### Computed interlayer binding energy and band gap: sheets that contain tellurium

The table lists interlayer binding energy and band gap for 9 sheets that contain tellurium, calculated with r2SCAN+D3(BJ) in GPAW 26.7.0.

\begin{tabular}{lrrr}
\hline
crystal & form & binding energy of the two layers (J/m²) & band gap (eV) \\
\hline
Bi2Te2S & turned 180°, Te over S & 0.296 & 0.95 \\
BiSbTe2Se & turned 180°, Te over Se & 0.307 & 0.70 \\
NbTeSe & parallel, Se over a hollow & 0.439 & 0.00 \\
InTe & turned 180°, Te over a hollow & 0.229 & 1.37 \\
BiSbTe2S & parallel, Te over Sb & 0.292 & 0.70 \\
ZnSnTe2 & parallel, Te over Zn & 0.256 & 0.29 \\
Sb2TeSe2 & parallel, Se over Te & 0.328 & 0.74 \\
GaInTeSe & parallel, Te over In & 0.244 & 1.46 \\
Ga2TeSe & turned 180°, Se over Te & 0.154 & 1.39 \\
\hline
\end{tabular}

- The band gap and the interlayer binding energy tend to move in opposite directions: a larger band gap mostly comes with a lower interlayer binding energy.
- An exception: Sb2TeSe2 has a larger band gap than ZnSnTe2 (0.74 eV against 0.29 eV), while its interlayer binding energy is higher (0.328 J/m² against 0.256 J/m²).
- NbTeSe has the highest interlayer binding energy in the table, 0.439 J/m², and Ga2TeSe the lowest, 0.154 J/m².